For 10 crystals of space group I4/mmm that contain oxygen, the band gap and lattice parameter a were calculated with optB88-vdW using CP2K. The results are collected in the following table. The mean atomic mass requires no calculation of the crystal, as it is fixed by the chemical formula.

| crystal | band gap (eV) | a (Å) | mean atomic mass (u) |
|---|---|---|---|
| Sr2HfO4 | 3.82 | 4.08 | 59.68 |
| Ba2HfO4 | 3.56 | 4.17 | 73.88 |
| Sr2ZrO4 | 3.19 | 4.14 | 47.21 |
| Ba2ZrO4 | 3.14 | 4.22 | 61.41 |
| Ba2SnO4 | 2.27 | 4.23 | 65.34 |
| Sr2TiO4 | 1.95 | 3.91 | 41.01 |
| Ba2TiO4 | 1.81 | 4.04 | 55.22 |
| Sn2Pb3O7 | 1.62 | 4.15 | 80.92 |
| Sr2MoO4 | 0.00 | 3.93 | 47.88 |
| Sr2Ti2Sb2OF2 | 0.00 | 4.12 | 63.17 |

In general, the mean atomic mass is higher where the lattice parameter a is larger, with some exceptions. Not every pair follows the trend, however. Sr2ZrO4 has a larger lattice parameter a than Sr2HfO4, with 4.14 Å compared with 4.08 Å, but its mean atomic mass of 47.21 u is lower than the 59.68 u of Sr2HfO4.

The tendency likewise fails for Ba2ZrO4 relative to Sn2Pb3O7. With values of 4.22 Å and 4.15 Å, the lattice parameter a of Ba2ZrO4 is larger, whereas its mean atomic mass (61.41 u) is lower than that of Sn2Pb3O7 (80.92 u). Sr2ZrO4 and Sn2Pb3O7 differ little in lattice parameter a, with 4.14 Å and 4.15 Å respectively, but considerably in mean atomic mass, with 47.21 u and 80.92 u.